# Calculated distance to the site's neighbours and density of states near the Fermi level of point defects in crystals that contain aluminium

Below are calculated values of distance to the site's neighbours and density of states near the Fermi level for 9 point defects in crystals that contain aluminium. The calculations used PBEsol in VASP.

| crystal | crystal structure | defect | mean distance to neighbours (Å) | DOS within 0.4 eV of the Fermi level (states/eV per atom) |
|---|---|---|---|---|
| VAl3 | I4/mmm | 11.1% Fe | 2.7218 | 0.34 |
| NbAl2Ru | I-4m2 | 12.5% Zr | 2.8386 | 0.47 |
| ZrAl3 | I4/mmm | Ga-doped, cell of 32 atoms | 2.8953 | 0.26 |
| Al4Ni3 | R-3m | 8.33% Au | 2.6674 | 0.56 |
| Ti2AlC | P6_3/mmc | 12.5% Zn | 2.9520 | 0.44 |
| LuAl3 | P6_3/mmc | Zn-doped, cell of 24 atoms | 2.9274 | 0.38 |
| TaNbAl6 | C2/m | 4.17% Sn | 2.8795 | 0.19 |
| Al4CuPt | P4/mmm | Ag-doped, cell of 24 atoms | 2.6187 | 0.35 |
| HfAlN | Pmn2_1 | 25% C | 2.0033 | 0.18 |

In this set, the distance to the site's neighbours does not follow the density of states near the Fermi level in any clear way. The density of states near the Fermi level is highest for Al4Ni3 with 8.33% Au, with 0.56 states/eV per atom. It is lowest for HfAlN with 25% C, with 0.18 states/eV per atom.